# Formation energy, volume per atom and density across crystals that contain zirconium

Here are 6 crystals that contain zirconium with their formation energy, volume per atom and density. The values come from PBEsol calculations run in the unnamed code. The mean atomic mass isn't a calculated result. It follows directly from the formula.

| crystal | formation energy (eV/atom) | mean atomic mass (u) | volume per atom (Å³) | density (g/cm³) |
|---|---|---|---|---|
| ZrGeN2 (P-6m2) | -0.4506 | 47.97 | 12.421 | 6.41 |
| ZrHf2GeO8 (Amm2) | -2.9591 | 54.07 | 10.823 | 8.30 |
| ZrTiSi (Cmcm) | -0.7203 | 55.73 | 17.320 | 5.34 |
| ZrSi2Ge3 (Cm) | -0.0290 | 60.88 | 20.179 | 5.01 |
| ZrHfSnPb3O9 (Cm) | -2.1957 | 76.93 | 14.175 | 9.01 |
| Zr2InN (P6_3/mmc) | -1.2218 | 77.82 | 17.041 | 7.58 |

Going up in density, the volume per atom mostly goes down: a higher density tends to come with a smaller volume per atom. It doesn't hold for ZrHfSnPb3O9 and ZrGeN2. With 9.01 g/cm³ against 6.41 g/cm³, ZrHfSnPb3O9 has the higher density of the two, yet its volume per atom (14.175 Å³) is larger than that of ZrGeN2 (12.421 Å³). Heavier atoms are what make ZrHfSnPb3O9 denser than ZrGeN2: a mean atomic mass of 76.93 u versus 47.97 u. That outweighs the larger volume per atom of ZrHfSnPb3O9, since density is just mean atomic mass over volume per atom. At the top end for volume per atom is ZrSi2Ge3 with 20.179 Å³. At the bottom is ZrHf2GeO8 with 10.823 Å³.